I calculated the lattice parameter c, lattice parameter b, mean nearest-neighbour distance and density of 8 crystals of space group Cmcm with PBE+U, using SIESTA 5.4.2, and collect the results in the table below.

| crystal | c (Å) | b (Å) | mean nearest-neighbour distance (Å) | density (g/cm³) |
|---|---|---|---|---|
| FeSO4 | 6.61 | 8.034 | 1.6028 | 3.6 |
| MnSO4 | 6.90 | 8.057 | 1.6144 | 3.4 |
| TiSiO4 | 6.32 | 7.977 | 1.6892 | 3.4 |
| CuSeO4 | 6.70 | 8.028 | 1.7677 | 4.5 |
| MgSeO4 | 6.68 | 8.296 | 1.7736 | 3.6 |
| CdSeO4 | 7.42 | 8.280 | 1.8204 | 4.8 |
| TaVO5 | 7.14 | 9.033 | 1.8281 | 4.5 |
| TaNbO5 | 7.48 | 9.601 | 1.9184 | 4.4 |

I find the largest lattice parameter c for TaNbO5 (7.48 Å) and the smallest lattice parameter c for TiSiO4 (6.32 Å). As a rule, though not without exception, a crystal with a larger lattice parameter c also has a larger mean nearest-neighbour distance here. An exception is MnSO4: its lattice parameter c of 6.90 Å is larger than that of MgSeO4 (6.68 Å), but its mean nearest-neighbour distance is smaller, 1.6144 Å compared with 1.7736 Å.